Crystals of space group P3m1 that contain carbon: bulk modulus and elastic constant C33

This screening covers 16 crystals of space group P3m1 that contain carbon. For each crystal, the bulk modulus and elastic constant C33 were computed at the PET-MAD-S 1.6 level using UPET.

```
crystal,bulk modulus (GPa),C33 (GPa)
HfSi2Ge2C,103.4,174.6
TaSi2Ge2C,118.0,200.2
SiSnC,107.8,243.6
Si4GeSnC2,105.7,250.3
HfTa2SiC4,193.8,279.0
Si2GeSnC2,124.1,302.1
Zr2MoCN2,245.3,392.1
ZrHfW2C2,221.5,405.3
TaV2Si3C6,209.8,409.5
Ti3Ta2NbC6,246.6,424.4
NbSi2C3,204.3,425.3
NbSi3C4,207.5,462.8
Si5SnC6,195.7,479.1
SiC,199.3,520.9
Hf2WCN2,273.7,647.6
TaW3CN3,306.7,660.4
```

Of all crystals listed, TaW3CN3 has the highest bulk modulus (306.7 GPa). HfSi2Ge2C has the lowest bulk modulus (103.4 GPa). In this table, elastic constant C33 and bulk modulus mostly rise together. A few crystals may depart from this. Si5SnC6 and Zr2MoCN2 run against this trend. Si5SnC6 has the higher elastic constant C33 (479.1 GPa against 392.1 GPa). Yet its bulk modulus is lower, at 195.7 GPa against 245.3 GPa. SiC and ZrHfW2C2 likewise depart from the tendency. Of the two, SiC has the higher elastic constant C33 (520.9 GPa against 405.3 GPa). Its bulk modulus (199.3 GPa) is still lower than that of ZrHfW2C2 (221.5 GPa). Of the crystals listed, 4 contain germanium. These have a mean bulk modulus of 112.8 GPa, compared with 217.7 GPa for the remainder.